# The effective hole mass and mean nearest-neighbour distance of crystals of space group R3

For 16 crystals of space group R3, the effective hole mass and mean nearest-neighbour distance were calculated with PBE, using Quantum ESPRESSO. The results are collected in the table that follows. The mean atomic mass is included for reference. It depends only on the formula and not on any calculation.

| crystal | hole mass (mₑ) | mean atomic mass (u) | mean nearest-neighbour distance (Å) |
|---|---|---|---|
| NaLiTaNbSe6 | 0.6 | 77.8 | 2.5210 |
| GaInBi2O6 | 1.4 | 69.8 | 2.1246 |
| NaLiNb2Se6 | 0.7 | 69.0 | 2.5121 |
| AlB6Sb7 | 0.2 | 67.4 | 2.3102 |
| TaNbAg2O6 | 1.8 | 58.6 | 2.0345 |
| TaNbCu2O6 | 2.3 | 49.7 | 2.0019 |
| NaLiTaNbS6 | 1.1 | 49.6 | 2.3874 |
| TiCd2GeO6 | 1.3 | 44.1 | 1.9756 |
| Zn2GeSnO6 | 2.3 | 41.8 | 1.9713 |
| NaLiNb2S6 | 1.2 | 40.8 | 2.3800 |
| Ba3Mg2CdB3O9F3 | 2.8 | 38.4 | 1.7705 |
| Zn2SiSnO6 | 2.2 | 37.4 | 1.8902 |
| Sc2GaInO6 | 1.8 | 37.0 | 2.0336 |
| Li2TaPO6 | 2.3 | 32.2 | 1.8032 |
| NaLiNb2O6 | 2.9 | 31.2 | 1.9729 |
| Mg2SiGeO6 | 2.2 | 24.5 | 1.8672 |

Where the mean nearest-neighbour distance is larger, the effective hole mass is generally smaller. The tendency does not hold everywhere. For NaLiNb2O6, the mean nearest-neighbour distance is 1.9729 Å, above the 1.8032 Å of Li2TaPO6, but the effective hole mass of NaLiNb2O6, 2.9 mₑ, is larger than that of Li2TaPO6, 2.3 mₑ. The 11 crystals that contain oxygen have a mean effective hole mass of 2.1 mₑ, the others one of 0.8 mₑ. The effective hole mass decreases without interruption in the series NaLiNb2O6 2.9 mₑ, NaLiNb2S6 1.2 mₑ, NaLiNb2Se6 0.7 mₑ, in which one element descends through its group.

These calculations do not reveal whether each crystal can be made in practice. Some of the structures considered here are purely hypothetical.